## Volumes per atom of crystals of space group Cm that contain sulfur

Calculations with optB88-vdW, run in CP2K 2026.2, gave the volumes per atom of 11 crystals of space group Cm that contain sulfur, which are listed in the table. The mean atomic mass was derived from the formula of each crystal rather than calculated.

| crystal | volume per atom (Å³) | mean atomic mass (u) |
|---|---|---|
| VWS4 | 17.716 | 60.50 |
| NbWS4 | 18.801 | 67.50 |
| TaWS4 | 18.816 | 82.17 |
| HfPt2TeS5 | 22.151 | 95.17 |
| HfPt2TeSe2S3 | 23.221 | 105.60 |
| ZrHf2Se2S4 | 23.594 | 81.60 |
| ZrHfSe2S2 | 24.206 | 81.96 |
| Hf4TeSe2S5 | 24.248 | 96.65 |
| Bi3SbTeSe3S2 | 29.808 | 117.73 |
| Bi3SbTe2Se2S2 | 31.122 | 122.60 |
| Bi3SbTe3SeS2 | 31.911 | 127.46 |

The largest volume per atom in the table was found for Bi3SbTe3SeS2 (31.911 Å³), the smallest volume per atom for VWS4 (17.716 Å³). A higher mean atomic mass tended to go with a larger volume per atom in this set. Against this tendency, TaWS4 had a higher mean atomic mass than ZrHf2Se2S4 (82.17 u against 81.60 u) but a volume per atom that was smaller (18.816 Å³ against 23.594 Å³). Among the crystals in the table, 3 contain antimony. Their mean volume per atom came to 30.947 Å³, while the remaining crystals averaged 21.594 Å³. Along the series VWS4 17.716 Å³, NbWS4 18.801 Å³, TaWS4 18.816 Å³, in which one element moved down its group while the rest stayed the same, every step raised the volume per atom.